We now look at 11 crystals of space group Pmmm. Their density and volume per atom, as given below, come from PBEsol calculations carried out in VASP. We should keep in mind that the mean atomic mass comes from the formula alone, not from the calculations.

| crystal | mean atomic mass (u) | density (g/cm³) | volume per atom (Å³) |
|---|---|---|---|
| Ba2ScCu3O7 | 47.87 | 6.288 | 12.640 |
| HfTi2SiO8 | 35.86 | 5.758 | 10.341 |
| ZrHfSiSnS8 | 56.08 | 4.381 | 21.256 |
| ZrHfSi2O8 | 37.82 | 6.014 | 10.444 |
| K3Ag3P2 | 62.86 | 2.841 | 36.733 |
| Al4Co2NiIr | 59.59 | 8.261 | 11.978 |
| InSnIO3 | 68.07 | 6.653 | 16.991 |
| NiPtS2 | 79.47 | 7.887 | 16.732 |
| ZrHfTi2O8 | 41.12 | 5.971 | 11.436 |
| HfNbW2O8 | 63.92 | 9.162 | 11.585 |
| HfTi2TaO8 | 48.60 | 7.151 | 11.285 |

The largest volume per atom in the table belongs to K3Ag3P2 (36.733 Å³). The smallest volume per atom belongs to HfTi2SiO8 (10.341 Å³). Crystals with a larger volume per atom mostly have a higher mean atomic mass as well, although this is a tendency rather than a strict rule. An exception appears with ZrHfSiSnS8 and HfNbW2O8. The mean atomic mass of ZrHfSiSnS8 is lower (56.08 u, against 63.92 u for HfNbW2O8), even though ZrHfSiSnS8 has the larger volume per atom (21.256 Å³, against 11.585 Å³). The volume per atom of ZrHfTi2O8 (11.436 Å³) is close to that of HfNbW2O8 (11.585 Å³). Their mean atomic mass, however, is quite different, 41.12 u for ZrHfTi2O8 and 63.92 u for HfNbW2O8. The mean volume per atom is 12.103 Å³ among the 7 crystals that contain oxygen and 21.675 Å³ among the rest.